Comparison of lattice parameter a and effective hole mass across crystals of space group P31m that contain carbon

The following values of lattice parameter a and effective hole mass were computed for 10 crystals of space group P31m that contain carbon. All calculations were performed with PBEsol in VASP. The calculations do not decide whether all the crystals can be made, and some of them have not been made at all.

```
crystal       a (Å)  hole mass (mₑ)
GeSn5C6        6.06           0.293
SiSn5C6        6.01           0.354
Zn3SiGe2C3S3   5.82           0.506
SiGe5Sn3C9     5.76           0.371
Si3GePb2C6     5.72           0.428
Ge5SnC6        5.67           0.439
Si5GeSn3C9     5.64           0.474
Si6SnC5        5.62           0.605
Si5PbC6        5.50           0.647
Si5SnC6        5.46           0.667
```

- If the crystals are compared pairwise, the one with the larger lattice parameter a mostly has the smaller effective hole mass.
- The trend does not hold for Zn3SiGe2C3S3 and Si3GePb2C6: although Zn3SiGe2C3S3 has the larger lattice parameter a of the two (5.82 Å against 5.72 Å), its effective hole mass of 0.506 mₑ is larger than the 0.428 mₑ of Si3GePb2C6.
- The lattice parameter a ranges from 5.46 Å for Si5SnC6 to 6.06 Å for GeSn5C6.